# Results for films that contain silver: work function and density of states near the Fermi level

For 13 films that contain silver, the work function and density of states near the Fermi level were calculated in VASP with LDA, and the table collects the results. Before these calculations, the crystal structures were relaxed with PBEsol.

```
crystal          crystal structure                     film  work function (eV)  DOS within 0.2 eV of the Fermi level (states/eV per atom)
Th4CuAg(101)                     –   9 Å, Ag at the surface               3.671                                                       1.34
BaNiAgP2(100)                I-4m2                    6.2 Å               3.533                                                       0.60
Th4AgHg(101)                     –   9 Å, Hg at the surface               3.755                                                       1.39
Ag8Au(110)                       –  12 Å, Ag at the surface               4.678                                                       0.31
AgRu2Ge3(111)                    –  14 Å, Ag at the surface               4.416                                                       0.45
ScAg(110)                CsCl type                   14.4 Å               3.850                                                       1.05
Zr2Hf2ZnAg(110)                  –   9 Å, Ag at the surface               4.296                                                       1.08
SrAg2As2(100)               P4/nmm                   11.0 Å               4.348                                                       0.26
ThAgPO(100)                      –   8 Å, Th at the surface               3.526                                                       0.15
CoCuAg2(110)                  P4mm                    7.7 Å               4.773                                                       0.86
Ba2Ag2CS(11-20)              P-6m2                    4.3 Å               2.818                                                       0.72
ZrAg(100)                   P4/nmm                    8.6 Å               3.750                                                       0.93
Ni3Cu4Ag2(010)                   –  11 Å, Ag at the surface               5.077                                                       0.73
```

We saw no clear link between the work function and the density of states near the Fermi level of these crystals. A close match in work function between Zr2Hf2ZnAg(110) and SrAg2As2(100), 4.296 eV and 4.348 eV, did not carry over to the density of states near the Fermi level, which was 1.08 states/eV per atom and 0.26 states/eV per atom.